Change in volume per atom and substitution energy across a set of nitrogen-doped crystals

Calculated with MACE-MPA-0 in MACE, the change in volume per atom and substitution energy of 18 nitrogen-doped crystals are collected in the table below.

```
crystal     crystal structure                     defect  change in volume (%)  substitution energy (eV)
SiC                  wurtzite  N-doped, cell of 36 atoms                  -0.6                     -1.01
SiC4                      R3m  N-doped, cell of 40 atoms                   0.2                     -2.02
Ti2AlC               P6_3/mmc  N-doped, cell of 32 atoms                  -0.6                     -1.82
In2CO                    P3m1  N-doped, cell of 36 atoms                  -0.4                      2.92
Si11Ge                   P3m1  N-doped, cell of 48 atoms                  -2.7                      0.78
TiNbC2                   R-3m  N-doped, cell of 28 atoms                  -0.4                     -1.45
TiO2                 P4_2/mnm  N-doped, cell of 24 atoms                   1.3                      4.20
ZrNb3C4                  R-3m  N-doped, cell of 32 atoms                  -0.2                     -1.09
Si3Ge                    R-3m  N-doped, cell of 32 atoms                  -3.7                      0.85
Zn3Al2S6                   R3  N-doped, cell of 33 atoms                  -2.2                      2.84
ZrNb3Si2C6               P3m1  N-doped, cell of 36 atoms                  -0.8                     -1.84
Ca3SiO5                   R3m  N-doped, cell of 27 atoms                   0.1                      4.69
Na2TaNbO6                  R3  N-doped, cell of 30 atoms                   0.8                      4.55
CdSiP2                  I-42d  N-doped, cell of 32 atoms                  -3.5                      0.02
Ta2O5                    Cmmm  N-doped, cell of 28 atoms                   0.4                      4.54
NbSnS2               P6_3/mmc  N-doped, cell of 32 atoms                  -1.5                      1.63
AlGa2InP4               P-4m2  N-doped, cell of 32 atoms                  -3.6                      0.40
TiTaC2                   R-3m  N-doped, cell of 28 atoms                  -0.3                     -1.31
```

The change in volume per atom gives no clear indication of the substitution energy here. Averaged over the 5 crystals that contain oxygen, the substitution energy comes to 4.18 eV. For the others the mean is -0.31 eV.

All defects are taken as neutral, with energies referred to atoms exchanged with the pure elements.